A table of densities of states near the Fermi level for crystals that contain tin

We calculated the densities of states near the Fermi level of 12 crystals that contain tin with PBE, using VASP 6.6.1, and collected the results in the table. The crystal structures were relaxed beforehand with another method, PBEsol. Mean atomic masses were taken from the formulas, not from the calculations.

```
crystal             DOS within 0.2 eV of the Fermi level (states/eV per atom)  mean atomic mass (u)
Ge2Sn3C (Imm2)                                                           0.11                    86
GeSn2C5 (Pmm2)                                                           0.23                    46
Ba2RuSnO6 (P4/mmm)                                                       0.33                    59
CuPdSn8 (C222)                                                           0.40                   112
Zr4Sn2CN (P-3m1)                                                         0.41                    79
GeSn (I-4m2)                                                             0.43                    96
CoCu2SnSe4 (I-42m)                                                       0.44                    78
AgAuSn8 (C222)                                                           0.46                   125
CuAgSn8 (C222)                                                           0.47                   112
Ti4Sn2CN (P-3m1)                                                         0.60                    57
Ti3Sn (Cmcm)                                                             0.93                    66
MnFeSn (P6_3/mmc)                                                        1.17                    76
```

The density of states near the Fermi level ranges from 0.11 states/eV per atom for Ge2Sn3C up to 1.17 states/eV per atom for MnFeSn. There is no clear tendency between density of states near the Fermi level and mean atomic mass among these crystals. Mean density of states near the Fermi level: 0.26 states/eV per atom for the 3 crystals that contain germanium, 0.58 states/eV per atom for all others.